Calculations with r2SCAN in the unnamed plane-wave code supplied the effective hole mass, density and formation energy for the 11 crystals of three elements listed here.

| crystal | structure | hole mass (mₑ) | density (g/cm³) | formation energy (eV/atom) |
|---|---|---|---|---|
| Be3CdO4 | I-42m | 2.3 | 4.840 | -2.310 |
| ZrGe2O6 | P-31m | 1.9 | 5.868 | -2.440 |
| GdGaO3 | R3c | 1.9 | 8.157 | -2.900 |
| Ba3Lu2O6 | I4/mmm | 1.6 | 7.202 | -3.277 |
| LaNbSe4 | I4_1/a | 0.9 | 5.271 | -1.331 |
| Ca2TaN3 | C2/m | 0.5 | 6.530 | -1.452 |
| HfSnO3 | cubic perovskite | 0.4 | 8.196 | -2.531 |
| ZnPbTe2 | R3m | 0.4 | 5.943 | -0.384 |
| Mg2SnSe3 | P-3m1 | 0.4 | 4.878 | -1.064 |
| Al3SbAs2 | Pm | 0.3 | 3.913 | -0.481 |
| GaBP2 | R3m | 0.3 | 3.735 | -0.231 |

Crystals with a higher density tend, on the whole, to have a lower formation energy. The trend fails for ZnPbTe2 against Be3CdO4: ZnPbTe2 leads in density (5.943 g/cm³ against 4.840 g/cm³), but its formation energy is higher (-0.384 eV/atom against -2.310 eV/atom). The density ranges from 3.735 g/cm³ for GaBP2 to 8.196 g/cm³ for HfSnO3.